Volume per atom, shear modulus, density and Fermi velocity of crystals of space group Cmcm

We calculated the volume per atom, shear modulus, density and Fermi velocity of 6 crystals of space group Cmcm. The method was r2SCAN, and the runs were done in the unnamed code.

```
crystal  volume per atom (Å³)  shear modulus (GPa)  density (g/cm³)  mean Fermi velocity (×10⁵ m/s)
ThAu                    26.09                 23.6             13.7                           3.383
ThAl                    26.89                 39.8              8.0                           3.662
ThGa                    25.73                 47.1              9.7                           3.947
ThPt                    24.67                 26.9             14.4                           5.817
ThRh                    23.21                 22.1             12.0                           6.061
ThIr                    23.45                 22.4             15.0                           6.491
```

ThGa has the highest shear modulus here, 47.1 GPa. ThRh has the lowest, 22.1 GPa. Now compare the volume per atom with the shear modulus. Crystals whose volume per atom is larger mostly have a higher shear modulus too. This is a tendency, not a strict rule. ThAu and ThGa break the pattern. The volume per atom of ThAu is larger: 26.09 Å³ against 25.73 Å³. But its shear modulus is lower: 23.6 GPa against 47.1 GPa.